# Worked example on crystals that contain copper: onset of strong absorption, volume per atom, formation energy and extinction coefficient at 589 nm

In the table, 10 crystals that contain copper appear with their onset of strong absorption, volume per atom, formation energy and extinction coefficient at 589 nm. Each value was calculated with PBEsol in GPAW.

```
crystal              onset of absorption above 10 per μm (eV)  volume per atom (Å³)  formation energy (eV/atom)  extinction coefficient at 589 nm
AlCuS2 (I-42d)                                            2.9                18.186                     −0.8398                             0.118
CuBS2 (I-42d)                                             2.9                13.843                     −0.4261                             0.017
CuBSeS (I2_12_12_1)                                       2.6                15.153                     −0.2708                             0.068
AlCuO2 (P6_3/mmc)                                         2.6                10.023                     −2.0829                             0.000
AlCuS2 (Pmn2_1)                                           2.3                18.307                     −0.7487                             0.353
YCuS2 (P-4m2)                                             2.2                22.471                     −1.2200                             0.309
ZnCuAgSiSe4 (I-4)                                         1.6                22.189                     −0.3408                             0.658
CuSiAsS (R3m)                                             1.6                18.868                     −0.2951                             0.682
CuSiBiS (R3m)                                             1.4                22.628                     −0.0562                             1.466
Cu2GeS3 (Cc)                                              1.0                18.091                     −0.3735                             1.131
```

On the whole, the onset of strong absorption was lower where the extinction coefficient at 589 nm was higher. This did not hold for AlCuS2 (I-42d) and AlCuO2. Although the extinction coefficient at 589 nm was higher for AlCuS2 (I-42d) (0.118) than for AlCuO2 (0.000), the onset of strong absorption of AlCuS2 (I-42d) (2.9 eV) was higher than that of AlCuO2 (2.6 eV). We split the table into the 3 crystals that contain silicon and the others. The mean extinction coefficient at 589 nm was 0.935 for the first group and 0.285 for the second.